# Crystals that contain germanium compared by mean nearest-neighbour distance, maximum zone-centre phonon frequency without LO shift, formation energy and minimum optical phonon frequency

Below are 12 crystals that contain germanium. For each, mean nearest-neighbour distance, maximum zone-centre phonon frequency without LO shift, formation energy and minimum optical phonon frequency were computed with MACE-MPA-0 in MACE 0.3.16.

| crystal | structure | mean nearest-neighbour distance (Å) | max. phonon at Γ, no LO shift (cm⁻¹) | formation energy (eV/atom) | min. optical phonon at Γ (cm⁻¹) |
|---|---|---|---|---|---|
| Zr3GeO8 | C2/m | 2.0064 | 736 | −3.012 | 45 |
| Sc2GeS4 | I-4m2 | 2.5672 | 283 | −1.332 | −60 |
| Ge2PbS3 | Immm | 2.7244 | 209 | −0.282 | −111 |
| TiNbGe2 | Cmmm | 2.6210 | 254 | −0.346 | −50 |
| Ti3NiPd2Ge3 | Amm2 | 2.4990 | 255 | −0.672 | 87 |
| ZrSi2GeN4O2 | P1 | 1.7267 | 887 | −1.423 | 98 |
| Zr2Ge2TeO | P4mm | 2.6322 | 296 | −1.031 | −212 |
| GaPd4Ge | P-6m2 | 2.6031 | 210 | −0.512 | 14 |
| CoNiGe4 | P4/nmm | 2.4592 | 225 | −0.165 | 60 |
| NbGe2 | I4/mmm | 2.7896 | 208 | −0.297 | 157 |
| VPdPt2Si2Ge2 | Pm | 2.4769 | 320 | −0.449 | 61 |
| ZrTiGe | I4/mmm | 2.6664 | 235 | −0.486 | 101 |

- Sort the rows by maximum zone-centre phonon frequency without LO shift, and the formation energy mostly falls.
- Compare TiNbGe2 with GaPd4Ge. The maximum zone-centre phonon frequency without LO shift is 254 cm⁻¹ for TiNbGe2 and 210 cm⁻¹ for GaPd4Ge. The formation energy is −0.346 eV/atom and −0.512 eV/atom. So TiNbGe2 has the higher maximum zone-centre phonon frequency without LO shift and yet the higher formation energy.
- CoNiGe4 has the highest formation energy in the table, −0.165 eV/atom. Zr3GeO8 has the lowest formation energy, −3.012 eV/atom.

The table lists imaginary frequencies as negative numbers. A structure with such a mode is not stable as given. Some of these crystals exist only on paper. Calculations of this kind do not show which ones can be made.